All of the numbers in the following table come from calculations with PBE, run in VASP 6.6.1. They give the density of states near the Fermi level and work function of 9 films with (001) faces. It is important to know that the atomic positions and cell shapes came from an earlier relaxation with LDA.

| crystal | crystal structure | film | DOS within 0.2 eV of the Fermi level (states/eV per atom) | work function (eV) |
|---|---|---|---|---|
| TiNi(001) | Cmcm | 9.2 Å | 0.80 | 3.900 |
| TiSi(001) | Pnma | 9.8 Å | 0.82 | 4.092 |
| Ta2VC3(001) | Immm | 4.6 Å | 0.70 | 4.144 |
| Co2C(001) | Pnnm | 7.1 Å | 1.46 | 5.138 |
| TiB(001) | Pnma | 4.5 Å | 0.98 | 3.855 |
| TiSi2(001) | Cmcm | 7.1 Å | 0.45 | 4.443 |
| Ni3Sn2Sb2(001) | C2/m | 15.1 Å | 0.44 | 4.134 |
| ZrHf2C3(001) | Immm | 19.5 Å | 0.28 | 3.528 |
| Ta3Nb2(001) | C2/m | 10.3 Å | 1.22 | 3.695 |

Knowing the work function of a crystal in this table does not tell us much about its density of states near the Fermi level, since the two show no clear relation here. Of all the crystals listed, Co2C(001) has the highest density of states near the Fermi level (1.46 states/eV per atom) and ZrHf2C3(001) the lowest (0.28 states/eV per atom).